We look at the minimum direct gaps of 8 crystals that contain nitrogen. The numbers are calculated, not measured. The method is PBE0, and the program is VASP 6.6.1. The atomic positions and cells had already been relaxed with rev-vdW-DF2. Mean atomic mass needs no calculation of the crystal. The formula fixes it.

```
crystal,mean atomic mass (u),minimum direct gap (eV)
CaInH2N (P-6m2),34.18,2.248
Al3Ga5N8 (Pmm2),33.85,3.856
Al2PN (P-6m2),24.74,2.481
AlBN2 (P-6m2),16.45,4.413
Al3B5N8 (Pmm2),15.44,5.009
BN (zinc blende),12.41,11.311
BN (P-6m2),12.41,6.585
BN (P6_3/mmc),12.41,5.601
```

The minimum direct gap and the mean atomic mass tend to move in opposite directions. A larger minimum direct gap mostly comes with a lower mean atomic mass. One exception is Al3Ga5N8 against Al2PN. Al3Ga5N8 has the larger minimum direct gap (3.856 eV against 2.481 eV). Yet its mean atomic mass is higher: 33.85 u against 24.74 u. Consider the 5 crystals that contain boron. Their minimum direct gap averages 6.584 eV. For all other crystals, the average is 2.862 eV.